**Crystals of space group R3, calculated volume per atom, band gap and density**

For 8 crystals of space group R3, the volume per atom, band gap and density were calculated with r2SCAN. The calculations were run in VASP 6.6.1, and the results are collected in the table. The mean atomic mass column is obtained from the formula alone, not from the calculations.

| crystal | volume per atom (Å³) | mean atomic mass (u) | band gap (eV) | density (g/cm³) |
|---|---|---|---|---|
| Al5InN6 | 11.158 | 27.8 | 3.52 | 4.14 |
| Al2Ga3InN6 | 11.680 | 38.5 | 2.45 | 5.47 |
| Zn2Ge2N3Cl3 | 14.678 | 42.4 | 1.65 | 4.80 |
| BaSrScNbO6 | 13.630 | 45.9 | 3.37 | 5.59 |
| Cd2Ge2N3Cl3 | 16.743 | 51.8 | 1.43 | 5.14 |
| Hg2Ge2N3Cl3 | 17.270 | 69.5 | 0.55 | 6.68 |
| TaWMoN3 | 10.398 | 83.8 | 0.00 | 13.38 |
| ZnCd5Se4S2 | 26.590 | 84.0 | 1.33 | 5.24 |

For Al5InN6, a band gap of 3.52 eV is calculated, which is the largest in the table. The smallest band gap is that of TaWMoN3, 0.00 eV. A tendency can be seen for the band gap to be smaller in crystals whose mean atomic mass is higher. This does not hold for every pair. BaSrScNbO6 has a higher mean atomic mass than Al2Ga3InN6 (45.9 u against 38.5 u), but a larger band gap (3.37 eV against 2.45 eV). The band gap decreases at every step down the group in the series Zn2Ge2N3Cl3 1.65 eV, Cd2Ge2N3Cl3 1.43 eV, Hg2Ge2N3Cl3 0.55 eV.